Minimum optical phonon frequency and bulk modulus across crystals of space group Imm2

For 18 crystals of space group Imm2, the minimum optical phonon frequency and bulk modulus were calculated with PET-MAD-S 1.6, using UPET. The results are collected in the table that follows. Unlike the other columns, the mean atomic mass was not calculated but derived from each formula.

| crystal | mean atomic mass (u) | min. optical phonon at Γ (cm⁻¹) | bulk modulus (GPa) |
|---|---|---|---|
| SrLaBi | 145 | 49.07 | 39 |
| HfNbW2Mo2 | 138 | 124.15 | 193 |
| RbSrBi | 127 | 30.50 | 18 |
| SrCaBi | 112 | 46.92 | 29 |
| GaIn2Sb2As | 103 | 44.01 | 56 |
| Al2GaBi2P | 95 | 46.74 | 51 |
| Al3GaInSb5 | 87 | 40.42 | 49 |
| Hf2NbCN2 | 82 | 118.04 | 221 |
| GaIn2As2N | 77 | 48.00 | 79 |
| LaZn2Si2 | 65 | 60.62 | 87 |
| Ga2In3P5 | 64 | 60.94 | 69 |
| Al3SbAs2 | 59 | 78.21 | 60 |
| Nb2CS | 57 | 157.84 | 195 |
| Mg4CdSe4S | 56 | 47.55 | 50 |
| Ca2MgZnPd | 55 | 87.41 | 42 |
| NbMoN2 | 54 | 197.69 | 233 |
| AlGaInP3 | 51 | 76.57 | 74 |
| TiNb2CN2 | 46 | 124.82 | 274 |

Crystals with a higher bulk modulus tend, on the whole, to have a higher minimum optical phonon frequency as well. One departure from the rule concerns GaIn2As2N and Ca2MgZnPd. Although GaIn2As2N has the higher bulk modulus (79 GPa, compared with 42 GPa), its minimum optical phonon frequency of 48.00 cm⁻¹ is lower than the 87.41 cm⁻¹ of Ca2MgZnPd.

These calculations do not reveal whether each crystal can be made in practice. Some of the structures considered here are purely hypothetical.